Calculated in-plane Young's modulus and mean nearest-neighbour distance for single layers that contain tellurium

For 18 single layers that contain tellurium we now have in-plane Young's modulus and mean nearest-neighbour distance, calculated at the MACE-MPA-0 level in MACE. They are all in the table.

| crystal | in-plane Young's modulus (N/m) | mean nearest-neighbour distance (Å) |
|---|---|---|
| Ga4TeSeS2 | 52.94 | 2.42 |
| ReTe2 | 9.24 | 2.72 |
| TaTe2 | 50.43 | 2.81 |
| Al6Te3SeS2 | 49.27 | 2.51 |
| ScSnSbTe4 | 60.50 | 3.01 |
| ZrSnTe4 | 29.00 | 2.94 |
| GaTe | 50.00 | 2.59 |
| BiSbTeSe2 | 44.39 | 2.93 |
| Sc2Te3 | 63.22 | 2.90 |
| HfTe2 | 46.62 | 2.91 |
| WTe2 | 98.35 | 2.74 |
| Al6Te3Se2S | 49.16 | 2.52 |
| BiSbTe3 | 43.95 | 3.08 |
| HfTeSe | 50.95 | 2.76 |
| Al2TeS | 47.75 | 2.51 |
| HfSnTe2SeS | 36.87 | 2.72 |
| ZrHfTe2SeS | 51.68 | 2.70 |
| NbWTe4 | 64.16 | 2.75 |

Of all crystals in the table, WTe2 has the highest in-plane Young's modulus (98.35 N/m) and ReTe2 the lowest in-plane Young's modulus (9.24 N/m). There is no obvious pattern linking mean nearest-neighbour distance to in-plane Young's modulus among these crystals.